The table lists basal-plane lattice thermal conductivity at 300 K, minimum direct gap and elastic constant C12 for 6 crystals of space group P-4m2 that contain tellurium, all calculated with PBEsol in VASP.

```
crystal   basal-plane lattice thermal conductivity at 300 K (W/(m K))  minimum direct gap (eV)  C12 (GPa)
Cd2TeS                                                              5                    0.431       30.5
Cd2TeSe                                                             5                    0.402       28.5
Be4Te3Se                                                           49                    1.734       21.2
MgCdTe2                                                             5                    1.423       23.7
Zn2TeS                                                             13                    0.891       28.7
ZnCdTe2                                                             7                    0.827       24.4
```

- Most crystals with a higher elastic constant C12 have a smaller minimum direct gap, but the trend is not strict.
- The trend fails for Cd2TeS and Cd2TeSe. Although the elastic constant C12 of Cd2TeS is higher (30.5 GPa, against 28.5 GPa), its minimum direct gap is larger, at 0.431 eV against 0.402 eV.
- The largest minimum direct gap in the table is that of Be4Te3Se (1.734 eV), the smallest that of Cd2TeSe (0.402 eV).